### Summary of density, volume per atom and formation energy for crystals that contain hafnium

The table below lists the density, volume per atom and formation energy of 18 crystals that contain hafnium, as calculated with r2SCAN+SOC in the unnamed code. The mean atomic mass is included for reference. It is determined by the formula, not by the calculations.

| crystal | density (g/cm³) | mean atomic mass (u) | volume per atom (Å³) | formation energy (eV/atom) |
|---|---|---|---|---|
| HfZnCu2Se4 (I-42m) | 6.221 | 85.86 | 22.92 | −0.7442 |
| Hf6Ta (I4/mmm) | 13.642 | 178.84 | 21.77 | 0.1319 |
| Hf5Se4 (I4/m) | 10.543 | 134.26 | 21.15 | −1.0581 |
| HfZn3AlGa2 (C2/m) | 7.250 | 77.29 | 17.70 | −0.1835 |
| LaHfN2 (R-3m) | 10.032 | 86.35 | 14.29 | −1.7761 |
| YHfC2 (R-3m) | 8.508 | 72.85 | 14.22 | −0.6458 |
| Hf3N2 (R-3m) | 13.531 | 112.70 | 13.83 | −1.6070 |
| HfWN2 (P3m1) | 12.374 | 97.59 | 13.10 | −0.6948 |
| YHfN2 (R-3m) | 9.532 | 73.85 | 12.87 | −1.9843 |
| ZrHfC2 (P4/mmm) | 9.553 | 73.43 | 12.76 | −1.0997 |
| HfIn3N4 (Pm-3m) | 9.421 | 72.37 | 12.76 | −0.2625 |
| Hf3C2N (P-3m1) | 13.012 | 95.58 | 12.20 | −1.4558 |
| Hf2WC3 (I4/mmm) | 13.729 | 96.14 | 11.63 | −0.6765 |
| HfTaCN (R3m) | 14.021 | 96.36 | 11.41 | −1.2559 |
| ZrHf2TaN4 (P3m1) | 12.462 | 85.65 | 11.41 | −1.6941 |
| ZrHfMoN3 (P3m1) | 9.925 | 67.95 | 11.37 | −1.3398 |
| Hf3Ta5N8 (Amm2) | 14.751 | 97.02 | 10.92 | −1.4353 |
| HfW2N3 (I4/mmm) | 14.958 | 98.03 | 10.88 | −0.4619 |

In general, crystals with a higher density also have a higher mean atomic mass, although the relation is not strict. This does not hold for Hf2WC3 and Hf5Se4. The density is 13.729 g/cm³ for Hf2WC3 and 10.543 g/cm³ for Hf5Se4, whereas the mean atomic mass is 96.14 u for Hf2WC3 and 134.26 u for Hf5Se4, so that the mean atomic mass of Hf2WC3 is lower.

The lower density of Hf5Se4 relative to Hf2WC3, despite its heavier atoms, is explained by volume. Each atom of Hf5Se4 occupies 21.15 Å³, compared with 11.63 Å³ in Hf2WC3. A second exception is given by ZrHfMoN3 and HfZnCu2Se4. Of the two, the higher density belongs to ZrHfMoN3 (9.925 g/cm³, against 6.221 g/cm³ for HfZnCu2Se4), while its mean atomic mass of 67.95 u is nonetheless lower than the 85.86 u of HfZnCu2Se4. Density is mean atomic mass over volume per atom, so HfZnCu2Se4 can be less dense than ZrHfMoN3 while having heavier atoms. Its volume per atom of 22.92 Å³, against 11.37 Å³ for ZrHfMoN3, explains the difference. Averaged over the 4 crystals that contain tantalum, the density is 13.719 g/cm³. For the others, the average is 10.614 g/cm³. Despite closely similar values of density (13.642 g/cm³ for Hf6Ta, 13.531 g/cm³ for Hf3N2), the mean atomic mass is 178.84 u for Hf6Ta and 112.70 u for Hf3N2.